## A comparison of elastic constant C13 and minimum optical phonon frequency across crystals that contain germanium

Using rVV10 in the unnamed code, I worked out the elastic constant C13 and minimum optical phonon frequency for 9 crystals that contain germanium, and these calculated values make up the table below.

| crystal | C13 (GPa) | min. optical phonon at Γ (cm⁻¹) |
|---|---|---|
| HgGe2Br6 (P-3m1) | 13.17 | 16.6 |
| Cr2SiGeSe6 (R3) | 15.66 | 97.8 |
| Cr2SiGeS6 (R3) | 16.20 | 125.2 |
| GeBiTe3 (P-31m) | 16.40 | 18.2 |
| Sc3GeSbSe7 (P3m1) | 19.18 | 16.6 |
| Y2Ge2Te5 (P-3m1) | 19.78 | −44.4 |
| In2Ge2Te5 (P-3m1) | 21.25 | 26.3 |
| Sc2Ge2S5 (P-3m1) | 21.95 | −43.8 |
| GePbSe3 (P3m1) | 37.12 | 29.8 |

The minimum optical phonon frequency is highest for Cr2SiGeS6, at 125.2 cm⁻¹, and lowest for Y2Ge2Te5, at −44.4 cm⁻¹. For these crystals, the elastic constant C13 and the minimum optical phonon frequency seem to vary independently of each other. With nearly equal elastic constant C13, 16.20 GPa for Cr2SiGeS6 and 16.40 GPa for GeBiTe3, the two crystals still have a clearly different minimum optical phonon frequency, 125.2 cm⁻¹ and 18.2 cm⁻¹. Following the usual convention, imaginary phonon frequencies are given in the table as negative numbers. A structure with such a frequency is not stable in this form.